The table holds 13 arsenic-doped crystals with their substitution energy and density of states near the Fermi level, all calculated with r2SCAN using VASP 6.6.1.

```
crystal     crystal structure                      defect  substitution energy (eV)  DOS within 0.4 eV of the Fermi level (states/eV per atom)
Ta2W2Si7Ge                 Cm  As-doped, cell of 48 atoms                     -0.23                                                      0.219
In3Au2Sn                  R3m  As-doped, cell of 24 atoms                      0.58                                                      0.338
ThSiS                  I4/mmm  As-doped, cell of 30 atoms                     -0.99                                                      0.208
RhGe                    P2_13  As-doped, cell of 32 atoms                      0.46                                                      0.255
Pd3P                     Pnma  As-doped, cell of 32 atoms                      0.63                                                      0.356
ThLaPt4Si4               Cmmm  As-doped, cell of 30 atoms                     -0.40                                                      0.370
MnCo2Si               Heusler  As-doped, cell of 32 atoms                      1.06                                                      0.290
Nb3Sn                   Pm-3n  As-doped, cell of 32 atoms                     -0.80                                                      1.034
CoNiSi2                Pmc2_1  As-doped, cell of 32 atoms                      0.52                                                      0.297
ScInTe2                   R3m  As-doped, cell of 28 atoms                      0.78                                                      0.129
MgCu2O3                  Pmmn  As-doped, cell of 48 atoms                      5.87                                                      0.352
Si3GeC2                Cmc2_1  As-doped, cell of 24 atoms                      0.27                                                      0.169
PtSe                 P4_2/mmc  As-doped, cell of 32 atoms                      0.74                                                      0.405
```

I find no clear relation between the density of states near the Fermi level and the substitution energy in this table. The density of states near the Fermi level hardly separates As-doped Pd3P from As-doped MgCu2O3 (0.356 states/eV per atom against 0.352 states/eV per atom), while the substitution energy does: 0.63 eV against 5.87 eV. I get the lowest density of states near the Fermi level for As-doped ScInTe2 (0.129 states/eV per atom) and the highest density of states near the Fermi level for As-doped Nb3Sn (1.034 states/eV per atom). I treat the defects as neutral and take the pure elements as the reservoir for added or removed atoms.